**Calculated distance to the site's neighbours, maximum atomic spin moment and change in volume per atom of beryllium-doped crystals**

This table collects the distance to the site's neighbours, maximum atomic spin moment and change in volume per atom of 6 beryllium-doped crystals. The values come from r2SCAN calculations carried out in the unnamed plane-wave code.

```
crystal  crystal structure                      defect  mean distance to neighbours (Å)  max. spin moment of an atom (μB)  change in volume (%)
Co                     fcc  Be-doped, cell of 27 atoms                           2.4721                              1.89                  -1.0
Ga2O3                 C2/m  Be-doped, cell of 40 atoms                           1.6858                              0.68                  -1.7
LiO               P6_3/mmc  Be-doped, cell of 32 atoms                           1.8909                              0.41                   1.7
SiO2                P3_221  Be-doped, cell of 27 atoms                           1.5869                              0.40                   2.4
B                     R-3m  Be-doped, cell of 48 atoms                           1.8412                              0.25                   0.9
GaBO3                 R-3c  Be-doped, cell of 40 atoms                           1.5174                              0.15                   0.8
```

No crystal in the table exceeds the maximum atomic spin moment of Be-doped Co, which is 1.89 μB. None falls below that of Be-doped GaBO3, which is 0.15 μB. Crystals with a larger maximum atomic spin moment tend to have a larger distance to the site's neighbours as well. An exception is Be-doped Ga2O3. With a larger maximum atomic spin moment than Be-doped LiO (0.68 μB and 0.41 μB), it has the smaller distance to the site's neighbours (1.6858 Å and 1.8909 Å).